# Calculated volume per atom, density and formation energy for crystals that contain tungsten

Below are volume per atom, density and formation energy for 8 crystals that contain tungsten. They come from calculations with MACE-MPA-0, carried out in MACE. The mean atomic masses were worked out from the formulas alone.

| crystal | structure | volume per atom (Å³) | density (g/cm³) | mean atomic mass (u) | formation energy (eV/atom) |
|---|---|---|---|---|---|
| TiNbCo9W | P4mm | 11.89 | 10.0 | 71.25 | -0.17 |
| TaW5N6 | P3m1 | 11.92 | 13.8 | 98.68 | -0.25 |
| Fe2W | P6_3/mmc | 12.20 | 13.4 | 98.51 | -0.02 |
| Rh6WMo | P-6m2 | 14.34 | 13.0 | 112.16 | -0.25 |
| WP2 | C2/m | 14.89 | 9.1 | 81.93 | -0.39 |
| Al7Pt3WMo | P312 | 15.06 | 9.7 | 87.83 | -0.44 |
| HfW3Si3Ge | Pm | 15.23 | 12.1 | 110.86 | -0.08 |
| Ta3Pt5W2 | P4/mmm | 16.04 | 19.5 | 188.59 | -0.47 |

The density is highest for Ta3Pt5W2, with 19.5 g/cm³, and lowest for WP2, with 9.1 g/cm³. In most pairs of crystals, the one with the higher mean atomic mass also has the higher density. For Rh6WMo and TaW5N6 the order is different: Rh6WMo has the higher mean atomic mass (112.16 u versus 98.68 u), while its density (13.0 g/cm³) is lower than that of TaW5N6 (13.8 g/cm³). One might expect Rh6WMo to be denser than TaW5N6, given its heavier atoms. It is less dense because its atoms take up more room: 14.34 Å³ per atom versus 11.92 Å³. With density being mean atomic mass over volume per atom, that is the full explanation.